**A look at density and density of states near the Fermi level in crystals that contain titanium**

For 11 crystals that contain titanium, we calculated the density and density of states near the Fermi level. The calculations used PBE and were carried out in GPAW.

```
crystal    structure  density (g/cm³)  DOS within 0.2 eV of the Fermi level (states/eV per atom)
TiNb2C3         Immm              6.9                                                        0.3
TiWCN            R3m             10.5                                                        0.3
TiPdSi2       P2_1/m              5.7                                                        0.4
ZrTi2MoC4       P2/m              6.3                                                        0.4
HfTi2NbN4       P2/m              8.4                                                        0.4
TiVCN            R3m              5.5                                                        0.4
TiNbCN         P-6m2              5.6                                                        0.5
TiMoSnTe6         Cm              6.6                                                        0.5
TiW4            C2/m             16.2                                                        0.6
Ti2CN           Pmm2              4.9                                                        0.8
TiFe2Mo       P4/mmm              8.0                                                        0.8
```

TiW4 has the highest density in the table. The lowest belongs to Ti2CN. There is no clear link between the density of states near the Fermi level and the density in these crystals.